Computed mean nearest-neighbour distance, work function and surface energy across films with (111) faces

Collected below are 12 films with (111) faces and their mean nearest-neighbour distance, work function and surface energy, each value the result of a PBE calculation in VASP 6.6.1.

\begin{tabular}{lrrrrr}
\hline
crystal & crystal structure & film & mean nearest-neighbour distance (Å) & work function (eV) & surface energy (J/m²) \\
\hline
Ir2P(111) & antifluorite & 9.7 Å & 2.40 & 4.95 & 1.82 \\
Co(111) & fcc & 10.1 Å & 2.45 & 5.00 & 2.10 \\
Fe3Ni(111) & Cu3Au type & 8.3 Å & 2.52 & 4.79 & 2.09 \\
InNi3(111) & Cu3Au type & 6.5 Å & 2.55 & 4.61 & 1.27 \\
Al3Ni(111) & Cu3Au type & 11.1 Å & 2.61 & 4.07 & 0.62 \\
LiZn(111) & Fd-3m & 10.7 Å & 2.62 & 2.81 & 0.68 \\
Pd(111) & fcc & 4.5 Å & 2.79 & 5.25 & 1.34 \\
AuPt3(111) & Cu3Au type & 11.6 Å & 2.81 & 5.61 & 1.22 \\
MgCd3(111) & Cu3Au type & 5.1 Å & 3.14 & 4.01 & 0.40 \\
In(111) & bcc & 6.6 Å & 3.21 & 3.83 & 0.33 \\
La3Sn(111) & Cu3Au type & 8.7 Å & 3.42 & 2.99 & 0.76 \\
K(111) & bcc & 21.2 Å & 4.47 & 2.20 & 0.14 \\
\hline
\end{tabular}

By and large, the higher the surface energy, the smaller the mean nearest-neighbour distance. The tendency has exceptions, among them AuPt3(111) and Al3Ni(111). Although the surface energy of AuPt3(111) is higher, at 1.22 J/m² against 0.62 J/m², its mean nearest-neighbour distance is larger: 2.81 Å against 2.61 Å. A further case is La3Sn(111) set beside MgCd3(111). Here the higher surface energy belongs to La3Sn(111), 0.76 J/m² against 0.40 J/m², yet La3Sn(111) comes out with a mean nearest-neighbour distance of 3.42 Å, which is larger than the 3.14 Å of MgCd3(111). Looking at mean nearest-neighbour distance alone, K(111) leads with 4.47 Å, and Ir2P(111) trails with 2.40 Å.